Comparison of crystals of the CsCl type by calculated Fermi velocity, density of states near the Fermi level and lattice parameter a

The table collects the calculated Fermi velocity, density of states near the Fermi level and lattice parameter a of 13 crystals of the CsCl type, obtained with PBE+rVV10L as implemented in VASP. Unlike the other quantities, the mean atomic mass was not calculated but derived from the formula.

| crystal | mean atomic mass (u) | mean Fermi velocity (×10⁵ m/s) | DOS within 0.2 eV of the Fermi level (states/eV per atom) | a (Å) |
|---|---|---|---|---|
| FeCo | 57 | 3.9 | 0.720 | 2.8317 |
| ZnNi | 62 | 4.4 | 0.594 | 2.8810 |
| GaNi | 64 | 6.8 | 0.443 | 2.9064 |
| AlRu | 64 | 5.5 | 0.805 | 2.9969 |
| TaRu | 141 | 3.4 | 1.540 | 3.1648 |
| WMo | 140 | 6.3 | 0.520 | 3.1657 |
| NbRu | 97 | 3.3 | 1.629 | 3.1708 |
| ScRu | 73 | 5.2 | 0.937 | 3.2003 |
| AuPt | 196 | 4.3 | 0.745 | 3.2108 |
| ScPt | 120 | 7.2 | 0.608 | 3.2920 |
| NbAg | 100 | 3.5 | 0.855 | 3.2936 |
| LaZn | 102 | 4.0 | 1.051 | 3.7365 |
| LaHg | 170 | 3.3 | 1.416 | 3.8869 |

An inverse relation between Fermi velocity and density of states near the Fermi level is seen: the crystals with a higher Fermi velocity mostly show a lower density of states near the Fermi level. Counter to the trend, ScRu shows a density of states near the Fermi level of 0.937 states/eV per atom, which is higher than the 0.720 states/eV per atom found for FeCo, even though ScRu has the higher Fermi velocity (5.2 ×10⁵ m/s against 3.9 ×10⁵ m/s).